Below, 7 crystals of two elements are compared by their heat capacity at 300 K, isotopically pure lattice thermal conductivity at 300 K and Young's modulus, each calculated with PBEsol as implemented in VASP.

\begin{tabular}{lrrr}
\hline
crystal & isobaric heat capacity at 300 K (J/(K·mol of atoms)) & lattice thermal conductivity at 300 K, single isotopes (W/(m K)) & Young's modulus (GPa) \\
\hline
Si3Ge (P-4m2) & 21 & 76 & 145 \\
AlAs (wurtzite) & 22 & 58 & 97 \\
SnO2 (rutile) & 19 & 40 & 228 \\
RuS2 (Pa-3) & 21 & 39 & 325 \\
MgS (zinc blende) & 22 & 34 & 50 \\
SnS2 (Fd-3m) & 23 & 6 & 67 \\
LaCl3 (P6\_3/m) & 24 & 2 & 49 \\
\hline
\end{tabular}

In this set the Young's modulus and the heat capacity at 300 K pull in opposite directions: where the Young's modulus is higher, the heat capacity at 300 K is mostly lower. RuS2 does not fit this tendency: its Young's modulus is higher than that of SnO2 (325 GPa against 228 GPa), yet its heat capacity at 300 K is higher (21 J/(K·mol of atoms) against 19 J/(K·mol of atoms)). At one end of the range sits RuS2, with a Young's modulus of 325 GPa. At the other end is LaCl3, with 49 GPa.